Using PBEsol as implemented in SIESTA, the band gaps were calculated for 9 crystals of space group Fm-3m that contain hydrogen. The results are shown below. Unlike the other columns, the mean atomic mass comes straight from the formula and not from the calculations.

```
crystal,mean atomic mass (u),band gap (eV)
AlBiH6,30,0.0
InBiH6,41,0.0
GaBiH6,36,0.0
LaH3,35,0.0
Sr2FeH6,26,1.1
ScBiH6,32,1.6
Mg2FeH6,12,1.7
Na2PtH6,27,3.3
Cs2PtH6,52,3.9
```

Comparing the mean atomic mass and the band gap column, we find no clear trend between them. Splitting the table helps: the 4 crystals that contain bismuth average 0.4 eV in band gap, while the others average 2.0 eV.